**Data for crystals with the wurtzite structure: lattice parameter a and density**

The table lists the lattice parameter a and density of 11 crystals with the wurtzite structure, calculated with SevenNet-l3i5 in SevenNet. The column of mean atomic mass is obtained directly from the composition.

| crystal | a (Å) | density (g/cm³) | mean atomic mass (u) |
|---|---|---|---|
| GePb | 4.51 | 6.96 | 140 |
| HgS | 4.25 | 7.12 | 116 |
| ZnTe | 4.37 | 5.40 | 96 |
| GeSn | 4.35 | 5.45 | 96 |
| MgTe | 4.62 | 3.65 | 76 |
| AlSb | 4.40 | 4.08 | 74 |
| ZnS | 3.85 | 3.99 | 49 |
| BP | 3.20 | 2.95 | 21 |
| BeS | 3.44 | 2.33 | 21 |
| MgO | 3.32 | 2.74 | 20 |
| BeO | 2.71 | 2.97 | 13 |

MgTe has the largest lattice parameter a in the table, 4.62 Å. The smallest is that of BeO, 2.71 Å. A higher mean atomic mass mostly goes with a larger lattice parameter a in these crystals. The trend does not hold for HgS relative to MgTe: mean atomic mass 116 u against 76 u, lattice parameter a 4.25 Å against 4.62 Å. The crystal with the higher mean atomic mass thus has the smaller lattice parameter a. Comparison of GeSn with AlSb gives a further exception. For mean atomic mass, GeSn gives 96 u and AlSb gives 74 u, so GeSn has the higher mean atomic mass. For lattice parameter a, GeSn gives 4.35 Å and AlSb gives 4.40 Å, so the lattice parameter a of GeSn is smaller.